Computed density, band gap and mean nearest-neighbour distance of crystals of three elements

The table below lists the density, band gap and mean nearest-neighbour distance of 13 crystals of three elements, calculated with N12 in VASP. The mean atomic mass in the table is not a result of the calculations. It follows directly from the chemical formula.

```
crystal    structure  density (g/cm³)  band gap (eV)  mean atomic mass (u)  mean nearest-neighbour distance (Å)
Mg2PN3        Cmc2_1             3.21           4.03                  20.3                                 1.76
Ca3V2O8         C2/m             3.48           3.33                  26.9                                 1.83
MgHfO3           R3c             7.57           5.48                  50.2                                 2.01
Al5CoRu4      P4/mmm             7.77           0.00                  59.8                                 2.54
WMo3N4         P-3m1            11.19           0.00                  66.0                                 2.14
BaMg2As2       P-3m1             4.28           1.00                  67.2                                 2.80
BaPdS3      P6_3/mmc             5.06           0.18                  68.0                                 2.55
MgHgS2          R-3m             5.08           1.69                  72.3                                 2.38
BeCu3Te4       P-43m             6.18           0.00                  88.8                                 2.44
HgCdSe2           Cm             6.73           0.00                 117.7                                 2.65
AlAuTe2        I-42d             6.74           0.37                 119.8                                 2.65
Bi3As5Te6         Pm             7.16           0.00                 126.2                                 2.76
SrMnBi2       I4/mmm             8.38           0.00                 140.1                                 3.04
```

In most cases, the crystals whose mean nearest-neighbour distance is larger are also those whose mean atomic mass is higher. One exception is BaMg2As2, whose mean nearest-neighbour distance of 2.80 Å is larger than the 2.44 Å of BeCu3Te4, whilst its mean atomic mass, 67.2 u, is lower than 88.8 u. BaMg2As2 and Bi3As5Te6 have nearly the same mean nearest-neighbour distance (2.80 Å and 2.76 Å), but their mean atomic mass differs clearly: 67.2 u against 126.2 u. The largest mean nearest-neighbour distance in the table belongs to SrMnBi2 and the smallest mean nearest-neighbour distance to Mg2PN3.